Here we compare minimum direct gap, effective hole mass and effective electron mass for 13 crystals that contain indium. The values come from calculations with TPSS, run in VASP 6.6.1. The structures were relaxed beforehand with PBE, a different method. Unlike the other values, the mean atomic mass is not computed. It is read off the formula.

```
crystal     structure  mean atomic mass (u)  minimum direct gap (eV)  hole mass (mₑ)  electron mass (mₑ)
AlIn3As2P2        R3m                 72.90                    0.472            0.12                0.04
AlGaIn2N4          Cm                 47.80                    0.660            0.25                0.09
AlGaInAs3        Imm2                 72.72                    0.437            0.09                0.04
Al3InB2N6        P3m1                 25.12                    0.892            0.79                0.48
AlInCdO4          R3m                 45.46                    1.097            2.81                0.21
Al2InAs2P        Imm2                 58.27                    1.530            0.23                0.11
AlGaIn2P4         R3m                 56.28                    0.962            0.21                0.11
Sc2InN3         P-3m1                 41.13                    2.173            0.41                0.51
Al3InO6            R3                 29.18                    3.671            2.13                0.34
La2InBiO6       P-6m2                 69.76                    2.750            1.12                0.69
ScGaIn2O6          R3                 44.03                    2.477            2.05                0.27
CsInSO           Pmm2                 73.95                    0.748            1.20                0.32
AlGa2InAs4         Cm                 72.62                    0.385            0.07                0.03
```

Effective hole mass and minimum direct gap tend to move together. Where the effective hole mass is larger, the minimum direct gap is mostly larger. AlInCdO4 goes against this. Its effective hole mass is larger than that of La2InBiO6, 2.81 mₑ against 1.12 mₑ. Yet its minimum direct gap is smaller: 1.097 eV against 2.750 eV. The same happens with CsInSO and Al2InAs2P. Here CsInSO has a larger effective hole mass (1.20 mₑ, compared with 0.23 mₑ for Al2InAs2P). Its minimum direct gap, however, is smaller. The values are 0.748 eV for CsInSO and 1.530 eV for Al2InAs2P. A mean effective hole mass of 1.86 mₑ holds for the 5 crystals that contain oxygen. The remaining crystals average 0.27 mₑ.